Crystals of space group P3m1 that contain carbon: calculated elastic constant C11, lattice parameter a and bulk modulus

The values of elastic constant C11, lattice parameter a and bulk modulus below were calculated, not measured. They cover 9 crystals of space group P3m1 that contain carbon and were obtained with PBEsol in the unnamed plane-wave code. The mean atomic mass column is derived from the formula alone.

```
crystal	C11 (GPa)	mean atomic mass (u)	a (Å)	bulk modulus (GPa)
VMoSi2C4	352	31.4	3.093	224.08
Ti2MoCN2	552	38.6	2.996	308.48
WMoC	528	97.3	3.032	312.57
ZrTa3Al2C2	340	89.0	3.110	185.93
HfTa3Al2C2	352	99.9	3.099	190.60
Ge3Pb2C	92	107.4	4.038	55.58
HfTaNbC3	584	81.4	3.181	303.50
TiTa3Al2C2	356	83.6	3.054	191.42
HfSiC2	296	57.6	3.304	173.61
```

As a tendency, a higher bulk modulus goes with a higher elastic constant C11. WMoC and HfTaNbC3 go against the tendency. The bulk modulus is higher for WMoC, at 312.57 GPa against 303.50 GPa. Its elastic constant C11 is still lower, at 528 GPa against 584 GPa. The elastic constant C11 ranges from 92 GPa for Ge3Pb2C to 584 GPa for HfTaNbC3. The mean elastic constant C11 is 477 GPa among the 3 crystals that contain molybdenum. It is 337 GPa among the others. In the series TiTa3Al2C2 356 GPa, ZrTa3Al2C2 340 GPa, HfTa3Al2C2 352 GPa, one element moves down a group. The elastic constant C11 does not change in one direction throughout.